Table of Poisson's ratio, elastic constant C12 and volume per atom for crystals of space group R-3m

Here I have collected Poisson's ratio, elastic constant C12 and volume per atom for 6 crystals of space group R-3m. All values were calculated with PBEsol, using the unnamed plane-wave code.

| crystal | Poisson's ratio | C12 (GPa) | volume per atom (Å³) |
|---|---|---|---|
| KLuTe2 | 0.24 | 16.11 | 33.2 |
| KGdTe2 | 0.25 | 15.19 | 34.9 |
| ZnBe6Ni | 0.26 | 76.47 | 8.8 |
| KDyTe2 | 0.27 | 15.84 | 34.4 |
| AmRbO2F2 | 0.29 | 57.34 | 17.0 |
| InAgO2 | 0.38 | 73.23 | 14.6 |

The order by elastic constant C12 is the exact reverse of the order by volume per atom here. The highest elastic constant C12 in the table belongs to ZnBe6Ni (76.47 GPa), the lowest to KGdTe2 (15.19 GPa). The mean elastic constant C12 is 15.71 GPa for the 3 crystals that contain potassium and 69.01 GPa for the rest.